Table 1 gives calculated values of band gap on the k-point mesh and net spin moment per atom for 9 crystals that contain oxygen. The calculations used r2SCAN and were run in VASP 6.6.1. Before these calculations, all structures had been relaxed with PBE+U. A gap below 0.1 eV counts as zero.

```
crystal              gap on the k-point mesh (eV)  net moment per atom (μB)
NaTi2Cr6O13 (R-3)                            0.00                       0.9
NbCrO4 (I4_1md)                              1.63                       0.5
Ba2FeB2O6 (P2_1/c)                           1.95                       0.4
Na2V3SeO8 (R-3m)                             0.00                       0.4
Mg7Mn5O12 (P3m1)                             2.08                       0.2
Ba3LaNiO6 (R-3c)                             0.00                       0.1
TlNiOF3 (P2_1)                               0.00                       0.0
Rb2Mn2Ge2O7 (P-31m)                          1.80                       0.0
CoSnO3 (R-3)                                 0.76                       0.0
```

The net spin moment per atom and the band gap on the k-point mesh do not appear to be related in any clear way in these data.